**Minimum direct gap and maximum zone-centre phonon frequency without LO shift of crystals that contain sulfur**

For 10 crystals that contain sulfur we calculated the minimum direct gap and maximum zone-centre phonon frequency without LO shift with rev-vdW-DF2, using CP2K 2026.2. The results are collected in the table below. The mean atomic mass follows from the formula, so it does not depend on the method used.

| crystal | mean atomic mass (u) | minimum direct gap (eV) | max. phonon at Γ, no LO shift (cm⁻¹) |
|---|---|---|---|
| Bi2Te2S (R-3m) | 141.04 | 0.3 | 190.5 |
| Sb2Te2S (R3m) | 106.16 | 0.2 | 196.9 |
| PtSnSe3S (C2/m) | 97.13 | 0.7 | 297.1 |
| Cd4Se3S (P-43m) | 89.83 | 0.5 | 245.6 |
| Cd2SeS (P-4m2) | 83.96 | 0.6 | 241.5 |
| ZnCd3S4 (P3m1) | 66.36 | 1.0 | 315.1 |
| ZrHfS4 (I-4m2) | 66.33 | 0.6 | 326.8 |
| Zn4Se3S (P-43m) | 66.31 | 1.2 | 276.6 |
| Zn2SeS (P-4m2) | 60.45 | 1.3 | 279.5 |
| AlPS4 (P-42c) | 31.03 | 2.6 | 570.4 |

The highest maximum zone-centre phonon frequency without LO shift in the table belongs to AlPS4, and the lowest maximum zone-centre phonon frequency without LO shift belongs to Bi2Te2S. In most rows, a higher maximum zone-centre phonon frequency without LO shift is paired with a larger minimum direct gap. Treat this as a tendency, not a rule. ZrHfS4 and Zn4Se3S go against this tendency. The maximum zone-centre phonon frequency without LO shift of ZrHfS4 (326.8 cm⁻¹) is higher than that of Zn4Se3S (276.6 cm⁻¹), yet its minimum direct gap (0.6 eV) is smaller than the minimum direct gap of Zn4Se3S (1.2 eV).